## Calculated formation energies of crystals of four elements

Using Quantum ESPRESSO at the PBE level, we have calculated the formation energies of 12 crystals of four elements. The results are collected in the table below. The column for mean atomic mass is taken from the formula and is not a result of the calculations. It should be borne in mind that such calculations cannot show whether every crystal considered here can be made, and some are purely hypothetical.

```
crystal      structure  formation energy (eV/atom)  mean atomic mass (u)
NaLiCo2O4         C2/m                       -1.33                 26.47
CaZrAl2O6       P4/mmm                       -2.89                 28.13
Y2Sc4AlN7         Imm2                       -1.63                 34.48
HfSi2SnO8           P3                       -2.45                 40.11
YScGa4N6            Cm                       -0.81                 41.40
Co2NiMoSi8         R3m                       -0.30                 41.43
MgZn2CdO4           Pm                       -1.59                 41.43
Al8CoCuRh2        Cmmm                       -0.45                 45.35
Zr3Ti4MoSi8       Pmm2                       -0.46                 49.11
MgMn3Ni8Sn4      Pm-3m                       -0.21                 70.84
K2Hg3Ge2Te8         C2                       -0.32                123.07
Cs2SnPbI6         P4/m                       -1.13                135.31
```

On the whole, the data show a positive tendency, with a higher formation energy mostly found alongside a higher mean atomic mass. Cs2SnPbI6 and Co2NiMoSi8 run counter to this tendency. The mean atomic mass of Cs2SnPbI6 (135.31 u) exceeds that of Co2NiMoSi8 (41.43 u), whereas the formation energy of Cs2SnPbI6 (-1.13 eV/atom) is lower than that of Co2NiMoSi8 (-0.30 eV/atom). A further exception is found for HfSi2SnO8 and NaLiCo2O4: HfSi2SnO8 has the higher mean atomic mass of the two (40.11 u against 26.47 u), yet its formation energy (-2.45 eV/atom) is lower than that of NaLiCo2O4 (-1.33 eV/atom).